Calculated minimum direct gap, mean nearest-neighbour distance, ionisation energy and electron affinity for films that contain hafnium

Below are 7 films that contain hafnium with their minimum direct gap, mean nearest-neighbour distance, ionisation energy and electron affinity, each calculated with HSE06 using the unnamed plane-wave code.

| crystal | crystal structure | film | minimum direct gap (eV) | mean nearest-neighbour distance (Å) | ionisation energy (eV) | electron affinity (eV) |
|---|---|---|---|---|---|---|
| Ba2HfSe4(100) | I4/mmm | 12.8 Å | 1.66 | 2.78 | 4.9 | 3.467 |
| HfGeO4(101) | I4_1/a | 4.4 Å | 5.31 | 1.79 | 8.1 | 2.904 |
| La2MgHfO6(11-20) | R-3 | 11.4 Å | 5.23 | 2.09 | 6.7 | 1.534 |
| HfO2(010) | Pnma | 8.2 Å | 5.65 | 2.06 | 8.2 | 2.740 |
| Hf2CN4(11-20) | P-3m1 | 7.0 Å | 3.16 | 1.69 | 5.7 | 2.561 |
| ScHfTaO6(100) | P4_2nm | 9.6 Å | 5.34 | 1.95 | 8.8 | 3.511 |
| HfCu2Se3(110) | C2/m | 11.2 Å | 1.80 | 2.41 | 6.0 | 4.227 |

Crystals with a larger minimum direct gap mostly have a higher ionisation energy. One exception: HfO2(010) has a larger minimum direct gap than ScHfTaO6(100) (5.65 eV against 5.34 eV), while its ionisation energy is lower (8.2 eV against 8.8 eV). The minimum direct gap averages 5.38 eV over the 4 crystals that contain oxygen and 2.21 eV over all others. The largest minimum direct gap belongs to HfO2(010), the smallest to Ba2HfSe4(100).